The table below lists the minimum direct gap, ionisation energy and electron affinity of 16 films with (11-20) faces that contain chlorine. All values were calculated with HSE06@PBE in GPAW. The calculations used structures that had previously been relaxed with PBE.

| crystal | crystal structure | film | minimum direct gap (eV) | ionisation energy (eV) | electron affinity (eV) |
|---|---|---|---|---|---|
| Ag2BrCl(11-20) | R-3m | 8.1 Å | 2.48 | 6.841 | 4.357 |
| Ca2ClF3(11-20) | R3m | 7.8 Å | 6.50 | 7.745 | 1.240 |
| RbClO3(11-20) | R3m | 9.1 Å | 6.66 | 7.399 | 0.860 |
| Sr2IBrCl2(11-20) | R3m | 9.6 Å | 4.74 | 7.290 | 2.557 |
| Cs6IClO2(11-20) | P-6m2 | 8.1 Å | 2.75 | 3.761 | 1.008 |
| CaClF(11-20) | P6_3/mmc | 3.9 Å | 7.33 | 9.273 | 1.938 |
| LiCl(11-20) | wurtzite | 13.7 Å | 7.11 | 8.602 | 1.488 |
| KNaCl2(11-20) | R-3m | 6.4 Å | 5.37 | 6.847 | 1.479 |
| Ca2NCl(11-20) | P-3m1 | 5.4 Å | 1.32 | 3.289 | 1.994 |
| CaHCl(11-20) | P6_3/mmc | 7.7 Å | 4.70 | 5.816 | 1.135 |
| LiYNCl(11-20) | R3m | 3.5 Å | 2.85 | 4.364 | 1.557 |
| CsNaCl2(11-20) | R-3m | 6.7 Å | 5.22 | 6.491 | 1.280 |
| K3BrCl2(11-20) | P-6m2 | 8.9 Å | 5.30 | 6.811 | 1.508 |
| K2NaCl3(11-20) | P-3m1 | 6.5 Å | 5.37 | 6.804 | 1.437 |
| Mg2PCl(11-20) | P3m1 | 4.0 Å | 2.98 | 5.616 | 3.043 |
| CsMgCl3(11-20) | P6_3/mmc | 7.5 Å | 6.02 | 7.796 | 1.779 |

In most cases, a larger minimum direct gap was accompanied by a higher ionisation energy. An exception to this tendency was CaHCl(11-20): its minimum direct gap was larger than that of Ag2BrCl(11-20) (4.70 eV against 2.48 eV), yet its ionisation energy was lower (5.816 eV against 6.841 eV). The ionisation energy ranged from 3.289 eV for Ca2NCl(11-20) to 9.273 eV for CaClF(11-20).